We calculated the effective hole mass, lattice parameter a, lattice parameter b and effective electron mass of 8 crystals of space group Cmm2 that contain sulfur with r2SCAN, using GPAW, and the results are given below.

| crystal | hole mass (mₑ) | a (Å) | b (Å) | electron mass (mₑ) |
|---|---|---|---|---|
| NbCu3S2O2 | 1.13 | 7.311 | 7.816 | 0.5 |
| Zn3SnSe2S2 | 0.66 | 7.753 | 9.100 | 0.3 |
| Zn3PbSe2S2 | 0.77 | 7.816 | 9.062 | 0.3 |
| MgZn3Se2S2 | 0.40 | 7.882 | 7.929 | 0.2 |
| Zn3CdSe2S2 | 0.36 | 7.947 | 7.997 | 0.2 |
| ZnIn2Se2S2 | 0.40 | 7.949 | 8.155 | 0.2 |
| NbCu3Te2S2 | 0.47 | 7.961 | 8.285 | 1.0 |
| Zn3CdTe2S2 | 0.29 | 8.263 | 8.355 | 0.1 |

The lattice parameter a ranged from 7.311 Å for NbCu3S2O2 to 8.263 Å for Zn3CdTe2S2. Crystals with a larger lattice parameter a mostly had a smaller effective hole mass. NbCu3Te2S2 and Zn3CdSe2S2 went against this. NbCu3Te2S2 had the larger lattice parameter a, 7.961 Å against 7.947 Å, but its effective hole mass, 0.47 mₑ, was larger than the 0.36 mₑ of Zn3CdSe2S2.